We calculated band gap and electron affinity for 9 sheets that contain sulfur. The method was PBEsol+D3, and the program was GPAW 26.7.0. Before these calculations, the structures had been relaxed with PBE+D3(BJ).

```
crystal          form  band gap (eV)  electron affinity (eV)
SnSeS        5 layers            0.7                   5.256
SnS2     single layer            1.5                   5.164
BiSbS3   single layer            1.1                   4.935
In2SeS       2 layers            1.1                   4.909
Sb2S3    single layer            1.3                   4.713
GeS2     single layer            1.4                   4.207
GaS          4 layers            1.6                   4.087
Ga3SeS2      2 layers            1.7                   4.022
SiS2         2 layers            3.1                   3.358
```

The largest electron affinity belongs to SnSeS. The smallest belongs to SiS2. The band gap and the electron affinity tend to move in opposite directions. SnS2 and In2SeS go against the tendency. The band gap is larger for SnS2, at 1.5 eV against 1.1 eV. Its electron affinity is still larger, at 5.164 eV against 4.909 eV.